For 11 crystals that contain indium, effective hole mass and minimum direct gap were calculated with LDA in CP2K and are tabulated below. The calculations use structures previously relaxed with PBE+D3(BJ).

\begin{tabular}{lrr}
\hline
crystal & hole mass (mₑ) & minimum direct gap (eV) \\
\hline
Ga3In5Se6S2 (P3m1) & 0.1 & 0.30 \\
In2SeS (P6\_3mc) & 0.1 & 0.32 \\
GaInSeS (Pm) & 0.2 & 0.45 \\
Ga2In2TeS3 (Cm) & 0.2 & 0.49 \\
GaInSeS (R3m) & 0.2 & 0.50 \\
Ga3InSe3S (P3m1) & 0.2 & 0.54 \\
GaInS2 (P-3m1) & 0.3 & 0.67 \\
GaInS2 (P6\_3mc) & 0.2 & 0.70 \\
InS (C2/m) & 0.3 & 1.27 \\
AlGaIn4Se3S3 (Cm) & 0.4 & 1.30 \\
YInTe2Cl2 (Pc) & 0.7 & 1.51 \\
\hline
\end{tabular}

Where the effective hole mass is larger, the minimum direct gap is usually larger too. Compared with GaInS2 (P6_3mc), GaInS2 (P-3m1) has a larger effective hole mass, 0.3 mₑ against 0.2 mₑ, but a smaller minimum direct gap, 0.67 eV against 0.70 eV.